The table lists 8 crystals of space group P-3m1 with their extinction coefficient at 589 nm, band gap and mean nearest-neighbour distance, calculated with r2SCAN in VASP.

| crystal | extinction coefficient at 589 nm | band gap (eV) | mean nearest-neighbour distance (Å) |
|---|---|---|---|
| Ba3As2S8 | 0.05 | 1.577 | 2.3801 |
| Al7InP8 | 1.28 | 0.000 | 2.5099 |
| BaHfSb2O8 | 0.00 | 3.101 | 1.9648 |
| BaHfAs2O8 | 0.00 | 4.580 | 1.8133 |
| Al7InAs8 | 3.17 | 0.000 | 2.6178 |
| LaScAl2O6 | 0.00 | 4.031 | 1.9308 |
| LaYAl2O6 | 0.00 | 4.152 | 1.9436 |
| Mg4ZnSnO6 | 0.45 | 0.484 | 2.1427 |

Comparing any two crystals, the one with the larger band gap usually has the lower extinction coefficient at 589 nm. A mean extinction coefficient at 589 nm of 0.09 holds for the 5 crystals that contain oxygen, against 1.50 for the rest.

Not all of these crystals have been made, and calculations like these cannot show whether they can be.